Below are longitudinal speed of sound, minimum optical phonon frequency and mean nearest-neighbour distance for 19 crystals that contain tungsten, as obtained from calculations with SevenNet-l3i5 in SevenNet.

| crystal | longitudinal speed of sound (km/s) | min. optical phonon at Γ (cm⁻¹) | mean nearest-neighbour distance (Å) |
|---|---|---|---|
| TiWGe (I4mm) | 5.226 | 128.22 | 2.6677 |
| VWGe (I4mm) | 4.446 | 120.71 | 2.6715 |
| CrCo2WO8 (P2) | 6.776 | 118.64 | 1.8819 |
| ZrVWC2 (R3m) | 6.093 | 105.91 | 2.1390 |
| Co2WTeO8 (P2) | 5.475 | 105.80 | 1.9355 |
| Pd3Rh5W (Imm2) | 5.136 | 96.95 | 2.7036 |
| Mg3Zn3W2N8 (Pm) | 5.442 | 95.07 | 1.9563 |
| TaNbW5Mo (R3m) | 4.750 | 88.97 | 2.7396 |
| Ru4W (I4/m) | 5.481 | 87.11 | 2.7193 |
| W2SiGeO8 (I-4) | 6.432 | 85.81 | 1.8142 |
| Ta7WCN5 (Amm2) | 5.202 | 78.23 | 2.1656 |
| TiTaW2Si4 (Pmm2) | 4.853 | 66.34 | 2.5863 |
| W2Si3Ge (Pm) | 5.817 | 65.72 | 2.6279 |
| HfFe2W (P4/mmm) | 4.289 | 63.91 | 2.6286 |
| AgIrW2 (Pmm2) | 4.547 | 62.34 | 2.7637 |
| WAs2 (I4/mcm) | 4.590 | 61.31 | 2.5478 |
| HfW2C3 (P-3m1) | 5.499 | 60.01 | 2.1981 |
| NbAlWC (P-6m2) | 5.316 | 48.27 | 2.3232 |
| CrW3O12 (P4/mmm) | 6.950 | -457.34 | 1.9090 |

CrW3O12 has the highest longitudinal speed of sound, at 6.950 km/s. HfFe2W has the lowest, at 4.289 km/s. A larger mean nearest-neighbour distance mostly goes with a lower longitudinal speed of sound in this table.

Ru4W and WAs2 do not follow this tendency. Ru4W has the larger mean nearest-neighbour distance (2.7193 Å against 2.5478 Å), but its longitudinal speed of sound is higher (5.481 km/s against 4.590 km/s). Of the crystals listed, 4 contain oxygen. Their mean longitudinal speed of sound is 6.408 km/s, against 5.112 km/s for the others. With almost equal mean nearest-neighbour distance values, 1.9355 Å for Co2WTeO8 and 1.9090 Å for CrW3O12, the two differ clearly in longitudinal speed of sound: 5.475 km/s against 6.950 km/s.

Table note: a negative phonon frequency is an imaginary frequency. Its presence means the structure is not stable in this form.